The table lists 7 crystals that contain potassium. For each, it gives the mean nearest-neighbour distance and formation energy. The values were calculated with MACE-MPA-0 in MACE.

| crystal | mean nearest-neighbour distance (Å) | formation energy (eV/atom) |
|---|---|---|
| KAlSiO4 (P31c) | 1.848 | -2.9462 |
| KBa2Nb3O9 (P-3m1) | 2.224 | -2.8317 |
| KScRu2O6 (Amm2) | 2.057 | -1.6481 |
| KLi2AuO2 (Ama2) | 2.051 | -1.1870 |
| KTlPb2I6 (Amm2) | 3.317 | -0.9801 |
| KNi2Se2 (I4/mmm) | 2.566 | -0.5227 |
| Rb2KScH6 (Fm-3m) | 2.321 | -0.3186 |

Of all the crystals, Rb2KScH6 reached the highest formation energy: -0.3186 eV/atom. KAlSiO4 had the lowest formation energy: -2.9462 eV/atom. A higher formation energy generally went with a larger mean nearest-neighbour distance. This was a tendency, not a strict rule.

The tendency failed for KLi2AuO2 and KBa2Nb3O9. KLi2AuO2 had a higher formation energy (-1.1870 eV/atom against -2.8317 eV/atom). But its mean nearest-neighbour distance of 2.051 Å was smaller than the 2.224 Å of KBa2Nb3O9. The 4 crystals that contain oxygen had a mean formation energy of -2.1532 eV/atom. The others averaged -0.6071 eV/atom. Not all of these crystals are known to be makeable. Some exist only as calculations.